Results for crystals that contain manganese, net spin moment per atom and density of states near the Fermi level

Here are the calculated net spin moment per atom and density of states near the Fermi level for 14 crystals that contain manganese, obtained with optB88-vdW in VASP 6.6.1. Structure relaxation was done earlier, with PBEsol. For completeness: the mean atomic mass is derived from the formula alone.

```
crystal	mean atomic mass (u)	net moment per atom (μB)	DOS within 0.2 eV of the Fermi level (states/eV per atom)
BaNbMnBi2 (I-4m2)	140.6	0.381	0.5
TaMnSi2Pb2 (C2/m)	117.7	0.538	0.6
MnFe2Pd5Pt2 (P4mm)	108.9	1.167	1.0
TiMnSi2Pb2 (C2/m)	95.6	0.543	0.7
BaNbMnAs2 (I-4m2)	87.0	0.385	0.5
BaNbMnP2 (I-4m2)	69.4	0.343	0.5
TaMnB2 (Amm2)	64.4	0.402	0.6
MnNi2Ge (Heusler)	61.2	0.926	0.7
MnCoNi2 (P2/m)	57.8	1.186	1.4
ScMnCo (Imma)	52.9	0.375	0.9
Mn3Co3Ni2N2 (Pmmm)	48.7	1.104	1.0
Mn3Co3Ni2N2 (P4mm)	48.7	1.087	1.2
Mn4AlGaC2 (P-6m2)	42.6	0.785	0.6
Mn3AlN (Pm-3m)	41.2	0.528	0.6
```

- There is a tendency for the density of states near the Fermi level to be higher in crystals whose net spin moment per atom is larger.
- An exception is TaMnSi2Pb2: its net spin moment per atom is larger than that of ScMnCo (0.538 μB against 0.375 μB), yet its density of states near the Fermi level is lower (0.6 states/eV per atom against 0.9 states/eV per atom).
- The mean net spin moment per atom is 1.076 μB for the 4 crystals that contain nickel and 0.545 μB for the remainder.
- MnCoNi2 has the largest net spin moment per atom in the table (1.186 μB). The smallest net spin moment per atom belongs to BaNbMnP2 (0.343 μB).